# Calculated lattice parameter a and entropy at 298 K for crystals of space group Pa-3

The table lists 13 crystals of space group Pa-3 with their lattice parameter a and entropy at 298 K. I calculated all values with PET-OMAD-S in UPET 0.3.1.

| crystal | a (Å) | entropy at 298 K (J/(K·mol of atoms)) |
|---|---|---|
| CuS2 | 5.71 | 30 |
| MgTe2 | 7.00 | 41 |
| NiAs2 | 5.72 | 30 |
| PtBi2 | 6.72 | 47 |
| RuSe2 | 5.91 | 27 |
| SnO2 | 5.11 | 19 |
| AuSb2 | 6.67 | 45 |
| FeSe2 | 5.69 | 26 |
| NiSe2 | 5.83 | 34 |
| RuTe2 | 6.40 | 33 |
| CuSe2 | 6.04 | 39 |
| CoSe2 | 5.73 | 30 |
| PtSb2 | 6.46 | 38 |

- As a rule, the entropy at 298 K is higher where the lattice parameter a is larger, with some exceptions.
- I note an exception in RuSe2 and CuS2. The lattice parameter a is 5.91 Å for RuSe2 and 5.71 Å for CuS2, and the entropy at 298 K is 27 J/(K·mol of atoms) and 30 J/(K·mol of atoms), so the entropy at 298 K of RuSe2 is lower.
- PtBi2 has the highest entropy at 298 K here (47 J/(K·mol of atoms)), while SnO2 has the lowest (19 J/(K·mol of atoms)).